# Table of volume per atom and degree of spin polarisation near the Fermi level for crystals that contain iron

Below you'll find 12 crystals that contain iron with their volume per atom and degree of spin polarisation near the Fermi level. These are calculated values. The method was WC, run in Quantum ESPRESSO.

```
crystal     structure  volume per atom (Å³)  degree of spin polarisation (%)
FeRh        CsCl type                13.140                            77.93
TaFePb2O6      P4/mmm                12.564                            49.69
AlFe2W        Heusler                12.204                            86.83
AlFe2Mo       Heusler                12.114                            81.02
AlFe3      Cu3Au type                11.715                            27.78
AlFe        CsCl type                11.549                            74.72
CrAlFe2       Heusler                10.997                            82.10
FeNi           P4/mmm                10.823                            38.14
FeNi2       CdI2 type                10.686                            57.52
FeCo3      Cu3Au type                10.674                            65.97
ScFe3B2        P6/mmm                10.264                            44.82
FeO         rock salt                 9.588                            98.88
```

FeRh comes out with the largest volume per atom, 13.140 Å³. At the other end is FeO, with 9.588 Å³. Sorting by volume per atom doesn't bring the degree of spin polarisation near the Fermi level into any clear order.